### Computed density of states near the Fermi level and defect formation energy of selected point defects in crystals that contain antimony

Calculations with PBE in GPAW provided the density of states near the Fermi level and defect formation energy of the 9 point defects in crystals that contain antimony in the table.

```
crystal     crystal structure                                             defect  DOS within 0.4 eV of the Fermi level (states/eV per atom)  defect formation energy (eV)
InAu2SnSb2                R3m                Au-on-Sn antisite, cell of 24 atoms                                                      0.406                          0.12
SbAs4                    C2/m                As-on-Sb antisite, cell of 30 atoms                                                      0.150                         -0.11
InSbTe3                   P-1                Sb-on-In antisite, cell of 30 atoms                                                      0.341                          0.45
CaZn2Sb2                P-3m1                       Ca vacancy, cell of 29 atoms                                                      0.214                          2.79
Ga3Sb2As                 P3m1  Ga-on-Sb antisite (site 1 of 2), cell of 24 atoms                                                      0.200                          1.02
Li2PtSb                 F-43m                Li-on-Pt antisite, cell of 32 atoms                                                      0.281                          0.56
InAu2BiSb2                R3m         Au vacancy (8-fold site), cell of 23 atoms                                                      0.454                          0.52
Ga3SbS4                I4/mmm   S-on-Ga antisite (site 1 of 2), cell of 32 atoms                                                      0.360                          1.32
MnPtSb           half-Heusler                  Sb interstitial, cell of 25 atoms                                                      0.383                          2.12
```

No clear relation between the defect formation energy and the density of states near the Fermi level is apparent in this table. The Ca vacancy in CaZn2Sb2 has the highest defect formation energy of all entries, 2.79 eV, while the As-on-Sb antisite in SbAs4 has the lowest defect formation energy, -0.11 eV. Only neutral defects are considered, with the pure elements as reservoirs for the exchanged atoms.